Crystals that contain phosphorus: mean nearest-neighbour distance and density from calculation

Using PET-MAD-S 1.6 as implemented in UPET 0.3.1, we computed the mean nearest-neighbour distance and density of 8 crystals that contain phosphorus, and the table shows them side by side. Mean atomic masses are fixed by the formula alone and are not outputs of the calculations.

| crystal | structure | mean atomic mass (u) | mean nearest-neighbour distance (Å) | density (g/cm³) |
|---|---|---|---|---|
| In2SbP | P-4m2 | 95.6 | 2.65 | 5.3 |
| ZrP2 | Pnma | 51.1 | 2.60 | 5.0 |
| ScPb2PS6 | Fm-3m | 68.3 | 2.48 | 5.3 |
| TaNb2P3 | P3m1 | 76.6 | 2.43 | 6.5 |
| Al2GaSbP2 | P3m1 | 51.2 | 2.41 | 3.7 |
| AlGaAsP | Pm | 50.7 | 2.40 | 3.9 |
| AlGa3AsP3 | R3m | 50.5 | 2.38 | 4.0 |
| LiPF4 | P-43m | 19.0 | 1.84 | 2.4 |

As a rule, though not without exceptions, the mean atomic mass is higher where the density is higher. AlGa3AsP3 and Al2GaSbP2 do not fit the pattern. The density of AlGa3AsP3, 4.0 g/cm³, is higher than that of Al2GaSbP2, 3.7 g/cm³, but its mean atomic mass is lower: 50.5 u versus 51.2 u. Density is mean atomic mass over volume per atom. For Al2GaSbP2 the volume term wins: its atoms take up 23.1 Å³ each against 20.9 Å³ for AlGa3AsP3, which more than offsets their greater mass and makes it the less dense of the two. No other crystal in the table reaches the density of TaNb2P3, 6.5 g/cm³, and none falls below that of LiPF4, 2.4 g/cm³.